Calculations with LDA in VASP supplied the density, Fermi velocity, density of states near the Fermi level and mean nearest-neighbour distance shown here for 6 crystals that contain thorium.

```
crystal  structure  density (g/cm³)  mean Fermi velocity (×10⁵ m/s)  DOS within 0.2 eV of the Fermi level (states/eV per atom)  mean nearest-neighbour distance (Å)
ThIr          Cmcm            15.67                            6.19                                                      0.589                               2.8784
ThN      rock salt            12.27                            7.42                                                      0.462                               2.5535
ThGa2       P6/mmm             9.74                            4.68                                                      0.235                               2.6742
ThAl          Cmcm             8.47                            3.56                                                      0.999                               2.8633
ThSi2       P6/mmm             8.09                            5.97                                                      0.519                               2.6107
ThSi      P6_3/mmc             6.72                            2.72                                                      0.450                               2.8899
```

ThSi has the largest mean nearest-neighbour distance in the table, at 2.8899 Å, and ThN the smallest, at 2.5535 Å. As a rule, though not always, the entries with a larger mean nearest-neighbour distance show a lower Fermi velocity. ThIr and ThGa2 run against this tendency: ThIr has the larger mean nearest-neighbour distance of the two (2.8784 Å against 2.6742 Å), yet its Fermi velocity is higher (6.19 ×10⁵ m/s against 4.68 ×10⁵ m/s). ThIr and ThSi have nearly the same mean nearest-neighbour distance (2.8784 Å and 2.8899 Å) but clearly different Fermi velocity: 6.19 ×10⁵ m/s against 2.72 ×10⁵ m/s.